### Formation energy and volume per atom in a set of crystals that contain germanium

This entry holds the formation energy and volume per atom of 10 crystals that contain germanium, as calculated with r2SCAN in the unnamed code.

```
crystal                formation energy (eV/atom)  volume per atom (Å³)
Hf3Si4GeO16 (P1)                           -3.001                 17.14
Ge11C3 (Cm)                                 0.397                 17.62
Mg2ZnGeS4 (P4mm)                           -1.031                 17.84
ZrCo6Ge6 (P6/mmm)                          -0.197                 12.91
Ni3Pt5Si8Ge8 (I4/mmm)                      -0.295                 16.02
SiGe5Sn2 (R3m)                              0.079                 25.42
Ni5Pt3Si7Ge (Pm)                           -0.519                 13.33
HfSiGe (F222)                              -0.439                 16.77
SiGe2SnO8 (P1)                             -1.975                 15.50
NiPtSiGe (P2_1)                            -0.457                 14.29
```

Of all entries, Ge11C3 shows the highest formation energy (0.397 eV/atom) and Hf3Si4GeO16 the lowest (-3.001 eV/atom). In this table I see no clear relation between volume per atom and formation energy. Ge11C3 and Mg2ZnGeS4 have nearly the same volume per atom (17.62 Å³ and 17.84 Å³), but their formation energies differ clearly, 0.397 eV/atom against -1.031 eV/atom.